The table lists the volume per atom, density of states near the Fermi level and band gap of 9 crystals of space group C2, calculated with r2SCAN in the unnamed code.

| crystal | volume per atom (Å³) | DOS within 0.2 eV of the Fermi level (states/eV per atom) | band gap (eV) |
|---|---|---|---|
| AgAu2Pt3 | 16.265 | 0.616 | 0.0 |
| TiNiSi2Ge2 | 14.365 | 0.478 | 0.0 |
| AgAuSn3 | 23.803 | 0.353 | 0.0 |
| Ti2Si3Ge | 14.427 | 0.346 | 0.0 |
| ZrTiSi2Ge2 | 16.189 | 0.333 | 0.0 |
| Cu5Sn | 13.137 | 0.276 | 0.0 |
| TiNbSi3Ge | 14.709 | 0.247 | 0.0 |
| Si3C | 14.884 | 0.239 | 0.0 |
| AlGaCu2Se2O2 | 16.055 | 0.029 | 0.0 |

The data give no clear link between the density of states near the Fermi level and the volume per atom. The smallest volume per atom belongs to Cu5Sn (13.137 Å³), the largest volume per atom to AgAuSn3 (23.803 Å³).